### Table of density and mean nearest-neighbour distance for crystals of space group I4_1/amd

The following table gives density and mean nearest-neighbour distance for 13 crystals of space group I4_1/amd, as calculated by UPET 0.3.1 at the PET-MAD-S 1.6+D3(BJ) level. The column for mean atomic mass is computed from the formula alone.

| crystal | density (g/cm³) | mean atomic mass (u) | mean nearest-neighbour distance (Å) |
|---|---|---|---|
| YAsO4 | 4.85 | 38 | 1.786 |
| CuCl | 4.15 | 49 | 2.122 |
| SnO2 | 6.14 | 50 | 2.057 |
| TeCl4 | 3.04 | 54 | 2.461 |
| AuBr | 8.27 | 138 | 2.422 |
| TeBr4 | 4.36 | 89 | 2.630 |
| SiO2 | 3.94 | 20 | 1.753 |
| ZrO2 | 4.77 | 41 | 2.071 |
| ZrS2 | 3.70 | 52 | 2.536 |
| SrCu2O2 | 5.72 | 49 | 1.953 |
| ZrSiO4 | 4.67 | 31 | 1.706 |
| TeI4 | 5.03 | 127 | 2.872 |
| AuCl | 7.93 | 116 | 2.312 |

Mean nearest-neighbour distance: maximum 2.872 Å for TeI4, minimum 1.706 Å for ZrSiO4. A larger mean nearest-neighbour distance mostly goes with a higher mean atomic mass. TeBr4 departs from the tendency relative to AuBr: mean nearest-neighbour distance 2.630 Å against 2.422 Å, mean atomic mass 89 u against 138 u. Its mean atomic mass is thus lower although its mean nearest-neighbour distance is larger.